Crystals of space group I4_1/a: mean nearest-neighbour distance, transverse speed of sound and elastic constant C12

This table contains calculated values of the mean nearest-neighbour distance, transverse speed of sound and elastic constant C12 for 19 crystals of space group I4_1/a. The calculations were made with PET-OMAD-S in UPET.

| crystal | mean nearest-neighbour distance (Å) | transverse speed of sound (km/s) | C12 (GPa) |
|---|---|---|---|
| RbTcO4 | 1.9185 | 1.51 | 17 |
| SrMoS4 | 2.3266 | 1.82 | 29 |
| CaMoSe4 | 2.4334 | 1.53 | 31 |
| CaMoS4 | 2.3083 | 2.15 | 33 |
| WPbS4 | 2.3255 | 1.45 | 35 |
| BaWO4 | 1.9476 | 1.95 | 57 |
| SrMoO4 | 1.9079 | 2.60 | 60 |
| CaMoO4 | 1.8875 | 2.85 | 66 |
| MoPbO4 | 1.9165 | 1.90 | 67 |
| WPbO4 | 1.9300 | 1.64 | 69 |
| NiAu2O4 | 1.9080 | 2.25 | 108 |
| BiAsO4 | 1.8516 | 2.41 | 129 |
| BiPO4 | 1.7038 | 2.27 | 138 |
| InAsO4 | 1.8200 | 2.81 | 138 |
| VPO4 | 1.6588 | 3.88 | 141 |
| ZrGeO4 | 1.8391 | 3.84 | 171 |
| HfGeO4 | 1.8363 | 3.33 | 176 |
| ZrSiO4 | 1.7389 | 4.54 | 187 |
| HfSiO4 | 1.7360 | 3.82 | 194 |

A tendency is seen for the elastic constant C12 to be lower in crystals whose mean nearest-neighbour distance is larger. WPbS4 does not follow this tendency. Compared with RbTcO4, it has the larger mean nearest-neighbour distance (2.3255 Å against 1.9185 Å), but the higher elastic constant C12 (35 GPa against 17 GPa). The series CaMoO4 1.8875 Å, CaMoS4 2.3083 Å, CaMoSe4 2.4334 Å follows one element down its group, and the mean nearest-neighbour distance is higher at each step.